## The volumes per atom of crystals of space group P3m1

The table lists the volumes per atom of 9 crystals of space group P3m1. The values were calculated with SevenNet-0 in SevenNet 0.13.0. The column for mean atomic mass is taken from the formula of each crystal. It is not a calculated result.

| crystal | mean atomic mass (u) | volume per atom (Å³) |
|---|---|---|
| ZnCuTe2 | 96.03 | 27.77 |
| CuRh | 83.23 | 13.41 |
| MgCdSn2O4 | 54.77 | 17.13 |
| GaInO2 | 54.14 | 17.74 |
| AlBAs2 | 46.91 | 18.31 |
| CoNiRuSi6 | 43.02 | 13.80 |
| SrLiLaTi3O9 | 34.74 | 12.12 |
| Al3AsN2 | 30.65 | 13.52 |
| GeC5 | 22.11 | 7.32 |

The smallest volume per atom is found for GeC5, with 7.32 Å³. The largest is found for ZnCuTe2, with 27.77 Å³. The table shows a tendency. The higher the mean atomic mass, the larger the volume per atom, in most cases. CuRh and AlBAs2 are an exception. CuRh has the higher mean atomic mass (83.23 u against 46.91 u). Yet its volume per atom is smaller, at 13.41 Å³ against 18.31 Å³.